For 8 crystals of space group Pc that contain oxygen the table gives Debye temperature, lattice parameter c and lattice parameter b. The numbers were calculated with PET-OMat-S, run in UPET.

<table>
<tr><th>crystal</th><th>elastic Debye temperature (K)</th><th>c (Å)</th><th>b (Å)</th></tr>
<tr><td>HfWN2O2</td><td>482.4</td><td>5.237</td><td>5.091</td></tr>
<tr><td>HfNbO4</td><td>487.1</td><td>5.305</td><td>5.177</td></tr>
<tr><td>ZrWO4</td><td>506.2</td><td>5.342</td><td>5.194</td></tr>
<tr><td>HfVO4</td><td>528.5</td><td>5.365</td><td>4.944</td></tr>
<tr><td>ZrVO4</td><td>601.5</td><td>5.401</td><td>4.966</td></tr>
<tr><td>TiVO4</td><td>721.5</td><td>5.479</td><td>4.599</td></tr>
<tr><td>HfWO4</td><td>425.5</td><td>5.479</td><td>5.030</td></tr>
<tr><td>TiNbO4</td><td>624.0</td><td>5.672</td><td>4.787</td></tr>
</table>

ZrWO4 has the largest lattice parameter b in the table, 5.194 Å, while TiVO4 has the smallest, 4.599 Å. As the lattice parameter c goes up, the lattice parameter b mostly goes down.

The trend fails for ZrWO4 and HfWN2O2. ZrWO4 leads in lattice parameter c, 5.342 Å to 5.237 Å, and yet its lattice parameter b of 5.194 Å is larger than the 5.091 Å of HfWN2O2. Averaged over the 3 crystals that contain vanadium, the lattice parameter b is 4.836 Å, against 5.056 Å for the rest.